**Computed density of states near the Fermi level and work function of films that contain osmium**

The density of states near the Fermi level and work function given here for 9 films that contain osmium were obtained by calculation, using PBEsol as implemented in VASP.

```
crystal            crystal structure                     film  DOS within 0.2 eV of the Fermi level (states/eV per atom)  work function (eV)
OsB2(100)                       Pmmn                    5.7 Å                                                        0.3               5.237
Fe5Os2Si7(110)                     –  14 Å, Os at the surface                                                        0.4               4.851
RuOsB4(110)                     Pmm2                    4.9 Å                                                        0.4               5.425
Mn5Fe3Os2B10(100)                  –   7 Å, Os at the surface                                                        0.5               5.082
HfOs(110)                  CsCl type                    9.1 Å                                                        0.6               4.624
VBeOs4Si2(110)                     –    8 Å, V at the surface                                                        0.7               4.898
Ti2FeOs(110)                       –   8 Å, Os at the surface                                                        0.8               4.911
Fe3Os3Ge2(111)                     –   8 Å, Os at the surface                                                        1.2               4.794
ZrOs2(10-10)                P6_3/mmc                    4.5 Å                                                        1.3               4.005
```

The density of states near the Fermi level ranges from 0.3 states/eV per atom for OsB2(100) to 1.3 states/eV per atom for ZrOs2(10-10). As a general tendency, the work function is smaller where the density of states near the Fermi level is higher. Ti2FeOs(110) and Fe5Os2Si7(110) go against this tendency. The density of states near the Fermi level of Ti2FeOs(110) (0.8 states/eV per atom) is higher than that of Fe5Os2Si7(110) (0.4 states/eV per atom), yet its work function (4.911 eV) is larger than the work function of Fe5Os2Si7(110) (4.851 eV). For the 3 crystals in the table that contain boron, the density of states near the Fermi level averages 0.4 states/eV per atom, while the remaining crystals average 0.8 states/eV per atom.